**Comparing films that contain iron by work function and maximum atomic spin moment**

What follows is a set of 7 films that contain iron, with the work function and maximum atomic spin moment of each worked out by calculation with WC in SIESTA. The structures used here come from an earlier relaxation with PBE, a different method from the one used for the values.

| crystal | crystal structure | film | work function (eV) | max. spin moment of an atom (μB) |
|---|---|---|---|---|
| Fe2NiPt(110) | Pmmm | 8.6 Å | 4.827 | 3.00 |
| FeCo2Pt3(010) | C2/m | 7.6 Å | 4.800 | 3.28 |
| Fe3Pd(010) | Cmmm | 4.2 Å | 4.676 | 2.92 |
| ZnFeNiSn(110) | P4mm | 4.3 Å | 4.244 | 2.63 |
| MnFe2CoNi2(001) | P2/m | 18.3 Å | 4.716 | 3.25 |
| FeCoB2(100) | Pmn2_1 | 6.0 Å | 4.939 | 2.12 |
| Fe2TeSe(11-20) | P-6m2 | 6.0 Å | 5.040 | 2.64 |

Knowing the maximum atomic spin moment of a crystal in this table tells one little about its work function.